Calculation of defect formation energy, outward shift of the neighbours and maximum atomic spin moment for point defects in crystals that contain cobalt

The table lists the defect formation energy, outward shift of the neighbours and maximum atomic spin moment of 18 point defects in crystals that contain cobalt, as calculated with PBEsol in VASP 6.6.1.

```
crystal,crystal structure,defect,defect formation energy (eV),mean outward shift of neighbours (Å),max. spin moment of an atom (μB)
CoNi2O3,P-3m1,"Co vacancy, cell of 23 atoms",-1.03,0.149,2.206
Ba2CoWO6,Fm-3m,"O vacancy, cell of 29 atoms",4.39,0.108,2.363
V2CoNiSi2,R3m,"V-on-Si antisite (next to 1 Co and 3 Ni), cell of 24 atoms",2.56,0.083,0.133
AlCoCu,P3m1,"Co vacancy, cell of 26 atoms",1.27,0.024,0.977
FeCoPd,Imm2,"Fe-on-Co antisite, cell of 27 atoms",-0.01,0.010,2.794
HfCoNiSi2,I-4m2,"Ni-on-Co antisite, cell of 25 atoms",-0.08,0.010,0.246
AlCo,CsCl type,"Co-on-Al antisite, cell of 32 atoms",3.30,-0.011,1.508
FeCo2NiB4,Amm2,"B vacancy (next to 2 B, 3 Co, 2 Fe and 2 Ni), cell of 23 atoms",1.40,-0.012,0.599
SrCo2As2,I4/mmm,"As vacancy, cell of 24 atoms",3.09,-0.013,0.204
FeCo2Si,Heusler,"Si vacancy, cell of 31 atoms",2.60,-0.013,2.745
AlCoNi,P3m1,"Ni vacancy, cell of 26 atoms",1.93,-0.017,1.215
HfCo2,cubic Laves,"Co vacancy, cell of 23 atoms",1.96,-0.021,0.419
TaCo4Mo,F-43m,"Co-on-Mo antisite, cell of 24 atoms",0.25,-0.027,1.352
FeCo6Pt,P4/mmm,"Fe vacancy, cell of 31 atoms",2.16,-0.035,2.489
Y2CoRu3,R-3m,"Y vacancy, cell of 23 atoms",3.66,-0.046,1.086
Al5Co2,P6_3/mmc,"Co-on-Al antisite (next to 8 Al and 4 Co), cell of 28 atoms",0.27,-0.057,0.972
Co2Pd,Immm,"Pd vacancy, cell of 26 atoms",2.24,-0.065,1.852
CoCu5,R-3m,"Co vacancy, cell of 23 atoms",2.92,-0.149,1.464
```

No consistent trend of the defect formation energy with the outward shift of the neighbours could be identified in the table. For the O vacancy in Ba2CoWO6 a defect formation energy of 4.39 eV was obtained, the highest in the set, and for the Co vacancy in CoNi2O3 one of −1.03 eV, the lowest.

All defects are neutral. Their energies are given for atoms exchanged with the pure elements.